The table below lists the shear modulus and Poisson's ratio of 21 crystals that contain oxygen, all calculated with SevenNet-l3i5 in SevenNet.

```json
[
  {"crystal": "TiO2", "structure": "P6_222", "shear modulus (GPa)": 8.4, "Poisson's ratio": 0.441},
  {"crystal": "YNbO4", "structure": "Imm2", "shear modulus (GPa)": 17.4, "Poisson's ratio": 0.414},
  {"crystal": "MgCuO2", "structure": "Cm", "shear modulus (GPa)": 20.5, "Poisson's ratio": 0.406},
  {"crystal": "CaZn4CdO6", "structure": "Cm", "shear modulus (GPa)": 26.8, "Poisson's ratio": 0.385},
  {"crystal": "Ag8O3F", "structure": "P-3m1", "shear modulus (GPa)": 26.8, "Poisson's ratio": 0.381},
  {"crystal": "Sr2MnSnO6", "structure": "P-3m1", "shear modulus (GPa)": 17.9, "Poisson's ratio": 0.380},
  {"crystal": "AlInCu2O4", "structure": "C2/m", "shear modulus (GPa)": 51.9, "Poisson's ratio": 0.343},
  {"crystal": "MgAl4CuO8", "structure": "F-43m", "shear modulus (GPa)": 69.1, "Poisson's ratio": 0.341},
  {"crystal": "LaYNb2O8", "structure": "P2", "shear modulus (GPa)": 54.1, "Poisson's ratio": 0.322},
  {"crystal": "Mg3AlInO6", "structure": "R3m", "shear modulus (GPa)": 54.0, "Poisson's ratio": 0.320},
  {"crystal": "BaTaO3", "structure": "cubic perovskite", "shear modulus (GPa)": 77.8, "Poisson's ratio": 0.314},
  {"crystal": "LuAlIn2O6", "structure": "R3", "shear modulus (GPa)": 70.4, "Poisson's ratio": 0.307},
  {"crystal": "Li2NbPO6", "structure": "R3", "shear modulus (GPa)": 38.0, "Poisson's ratio": 0.304},
  {"crystal": "Ca4ZrO6", "structure": "R-3c", "shear modulus (GPa)": 38.7, "Poisson's ratio": 0.303},
  {"crystal": "Mg4Zn3O7", "structure": "Cm", "shear modulus (GPa)": 79.5, "Poisson's ratio": 0.284},
  {"crystal": "Sr4ZrO6", "structure": "R-3c", "shear modulus (GPa)": 44.1, "Poisson's ratio": 0.279},
  {"crystal": "TiSiO4", "structure": "I4_1md", "shear modulus (GPa)": 120.3, "Poisson's ratio": 0.279},
  {"crystal": "Mg3ZnO4", "structure": "P4/mmm", "shear modulus (GPa)": 89.2, "Poisson's ratio": 0.249},
  {"crystal": "Ba3Zr2SnO9", "structure": "Cmmm", "shear modulus (GPa)": 88.6, "Poisson's ratio": 0.249},
  {"crystal": "K2TaSbO6", "structure": "Fm-3m", "shear modulus (GPa)": 112.1, "Poisson's ratio": 0.238},
  {"crystal": "Na2TaNbO6", "structure": "P4/m", "shear modulus (GPa)": 97.4, "Poisson's ratio": 0.198}
]
```

Crystals whose shear modulus is higher mostly turn out to have a lower Poisson's ratio. One exception concerns BaTaO3 and Sr4ZrO6. The shear modulus is higher for BaTaO3 (77.8 GPa) than for Sr4ZrO6 (44.1 GPa), while the Poisson's ratio of BaTaO3, at 0.314, is higher than that of Sr4ZrO6, at 0.279. Likewise, MgAl4CuO8 has a higher shear modulus than Li2NbPO6 (69.1 GPa and 38.0 GPa respectively), but the Poisson's ratio of MgAl4CuO8 is higher, with 0.341 against 0.304. If the table is split into the 3 crystals that contain tantalum and the remainder, the mean Poisson's ratio is 0.250 for the first group and 0.333 for the second.